**Table of crystals of space group Cmmm with volume per atom, bulk modulus, minimum optical phonon frequency and shear modulus**

The table lists volume per atom, bulk modulus, minimum optical phonon frequency and shear modulus for 14 crystals of space group Cmmm. We compute all values with PET-OMAD-S in UPET.

```
crystal    volume per atom (Å³)  bulk modulus (GPa)  min. optical phonon at Γ (cm⁻¹)  shear modulus (GPa)
Si3GeO8                   8.237              268.55                            185.1                  186
Si2SnPbO8                10.370              217.96                             84.8                  105
Zr2HfNbN4                11.361              259.27                             64.9                  141
ScWO4                    11.495              208.28                            135.2                   95
YSc7N8                   11.550              195.55                            163.3                  156
W2Si3Ge                  13.765              208.38                            108.9                  161
NbBiO4                   14.053              154.50                           -145.9                   60
NbSi                     15.451              170.64                            -73.6                   66
Ti4Al3Ga                 15.578              110.61                            144.6                   63
Zr3Cu2Rh                 16.891              129.06                             33.8                   25
Li7Pb2                   18.082               24.10                             37.3                   18
ZrTa                     19.319              124.91                             62.1                   18
Li3BiSe4                 20.271               46.89                             50.4                   24
Rb6BrCl5                 30.112               19.11                             37.2                   11
```

Among these crystals, Rb6BrCl5 shows the largest volume per atom (30.112 Å³), while Si3GeO8 shows the smallest (8.237 Å³). The table shows the volume per atom mostly running against the bulk modulus: higher bulk modulus, smaller volume per atom. Compare Zr2HfNbN4 with Si2SnPbO8: the bulk modulus of Zr2HfNbN4 is higher (259.27 GPa against 217.96 GPa), and still its volume per atom is larger, at 11.361 Å³ against 10.370 Å³. Among these crystals, 4 contain oxygen. Their volume per atom averages 11.039 Å³, while the rest average 17.238 Å³.

Any negative frequency in this table marks an imaginary mode, and an imaginary mode tells us the structure is not stable in this form.